For 9 crystals of space group Cm we calculated the minimum direct gaps with PBEsol in Quantum ESPRESSO 7.5, and the results are gathered in the table below. Note on the columns: the mean atomic mass follows from the formula alone and does not depend on the calculations.

```
crystal      minimum direct gap (eV)  mean atomic mass (u)
SiC                              0.7                 20.05
MgAl4GeN6                        3.2                 24.08
Y2AlGa3N6                        1.8                 41.50
K3Na3Au6As4                      0.3                104.24
Al2GaBN4                         3.4                 23.82
Sb6C5O5                          0.4                 54.41
Sc3Al2GaN6                       2.8                 28.55
Ga5Sb2AsP2                       0.3                 72.90
Sc2GaInN4                        1.5                 41.31
```

Splitting the table helps here: the 4 crystals that contain aluminium reach a mean minimum direct gap of 2.8 eV, and the remaining ones 0.6 eV. Crystals with a larger minimum direct gap mostly have a lower mean atomic mass, although the trend is not strict. Sc3Al2GaN6 and SiC break the pattern: Sc3Al2GaN6 has the larger minimum direct gap of the two (2.8 eV versus 0.7 eV), and still its mean atomic mass (28.55 u) is higher than that of SiC (20.05 u).